On the formation energy and elastic constant C12 of crystals that contain nitrogen

The formation energy and elastic constant C12 of 8 crystals that contain nitrogen were calculated with PBE by means of VASP. The values are reported in the table below.

| crystal | structure | formation energy (eV/atom) | C12 (GPa) |
|---|---|---|---|
| GeSnN2 | R3m | 0.1677 | 59 |
| Li7Cu2N3 | R-3m | -0.3512 | 30 |
| Y2InN3 | P-3m1 | -1.0608 | 96 |
| NbMo3N4 | Pm-3m | -0.2972 | 193 |
| Al3As2N | I-4m2 | -0.4849 | 49 |
| V3InN4 | Pm-3m | -0.3491 | 145 |
| ScN | zinc blende | -1.6145 | 125 |
| YScN2 | P4/nmm | -1.7669 | 76 |

No clear relation between the elastic constant C12 and the formation energy can be discerned in this table. Of all entries, the formation energy of GeSnN2 is the highest, with 0.1677 eV/atom. The formation energy of YScN2 is the lowest, with -1.7669 eV/atom.